Crystals that contain lithium: calculated band gap and mean nearest-neighbour distance

For 7 crystals that contain lithium, the band gap and mean nearest-neighbour distance were computed with PBE. The program used was Quantum ESPRESSO. The table summarises the results.

| crystal | structure | band gap (eV) | mean nearest-neighbour distance (Å) |
|---|---|---|---|
| Li4ZnCd3As4 | P-43m | 0.0 | 2.6732 |
| Li2ZnSnS4 | I-42m | 1.7 | 2.3967 |
| LiPd2AsO4 | P4/nmm | 0.6 | 1.9964 |
| NaLiI6O16 | P-4 | 3.1 | 1.8957 |
| Li2TiMoO6 | P4/mmm | 0.0 | 1.9902 |
| Cs2LiLuCl6 | Fm-3m | 5.4 | 2.8251 |
| LiH | P6_3/mmc | 1.8 | 1.8797 |

We find no clear connection between band gap and mean nearest-neighbour distance among these crystals.